Table of distance to the site's neighbours and change in volume per atom for point defects in crystals that contain boron

The data set covers 14 point defects in crystals that contain boron. For each crystal it gives distance to the site's neighbours and change in volume per atom, calculated with MACE-MPA-0 using MACE.

```
crystal     crystal structure                      defect  mean distance to neighbours (Å)  change in volume (%)
GaB2P3                 Cmc2_1                      25% Si                            2.228                   8.7
ScTaB4                   Pmmm                     12.5% P                            1.929                   6.0
Al2BAsP2                I-4m2  Zn-doped, cell of 30 atoms                            2.477                   3.8
B6PN5                      Cm   S-doped, cell of 36 atoms                            1.859                   3.7
TiB                      Pnma                    12.5% Hf                            2.435                   3.1
Al3GaB2As6                 Cm  Sn-doped, cell of 36 atoms                            2.589                   1.0
Ga4B2SbP5                P3m1  Zn-doped, cell of 48 atoms                            2.296                   0.0
GaB4P2N3                  R3m  Al-doped, cell of 40 atoms                            1.853                  -0.3
Al2B3N5                   R3m  Ge-doped, cell of 40 atoms                            1.821                  -0.4
YB6                     Pm-3m  Er-doped, cell of 28 atoms                            3.017                  -0.4
CrAlB3                     Cm   C-doped, cell of 30 atoms                            1.743                  -0.6
MoB2                 P6_3/mmc   C-doped, cell of 48 atoms                            1.718                  -0.7
GePbB2O6                  R-3  Bi-doped, cell of 40 atoms                            2.462                  -1.9
LuScB2O6                  R-3  Ti-doped, cell of 40 atoms                            2.054                  -2.8
```

The distances to the site's neighbours and the changes in volume per atom in this table are not clearly related. TiB with 12.5% Hf and Bi-doped GePbB2O6 are close in distance to the site's neighbours (2.435 Å and 2.462 Å). They are far apart in change in volume per atom (3.1 % and -1.9 %).